Listed are 9 crystals of space group Pa-3 that contain oxygen with their lattice parameter a and density, as calculated with PET-OMat-S+D3(BJ) in UPET 0.3.1. Mean atomic masses follow from the chemical formulas and are not results of the calculations.

| crystal | a (Å) | density (g/cm³) | mean atomic mass (u) |
|---|---|---|---|
| TlHO2 | 5.575 | 9.100 | 59.35 |
| SnO2 | 5.146 | 7.346 | 50.24 |
| ScHO2 | 5.209 | 3.663 | 19.49 |
| ZnO2 | 4.922 | 5.424 | 32.46 |
| AlHO2 | 4.777 | 3.655 | 15.00 |
| ZnN2O6 | 7.558 | 2.914 | 21.04 |
| CO2 | 5.683 | 1.592 | 14.67 |
| InHO2 | 5.361 | 6.373 | 36.96 |
| LuHO2 | 5.412 | 8.714 | 51.99 |

No clear link between the density and the lattice parameter a appears here. The lattice parameter a is largest for ZnN2O6, at 7.558 Å, and smallest for AlHO2, at 4.777 Å.